This table gives calculated values of the volume per atom, shortest interatomic distance and c/a ratio for 9 crystals with the hcp structure. The calculations used PBEsol as implemented in the unnamed plane-wave code.

```
crystal  volume per atom (Å³)  shortest distance (Å)    c/a
Y                        31.3                  3.482  1.552
Lu                       27.6                  3.340  1.553
Ru                       13.3                  2.632  1.577
Os                       13.9                  2.669  1.578
Fe                        9.8                  2.379  1.582
Ti                       16.7                  2.843  1.582
Tl                       28.6                  3.408  1.597
Na                       36.4                  3.721  1.634
Au                       17.0                  2.862  1.678
```

Among these crystals, the volume per atom is largest for Na and smallest for Fe, at 36.4 Å³ and 9.8 Å³ respectively. Ranking the crystals by shortest interatomic distance or by volume per atom gives the same sequence.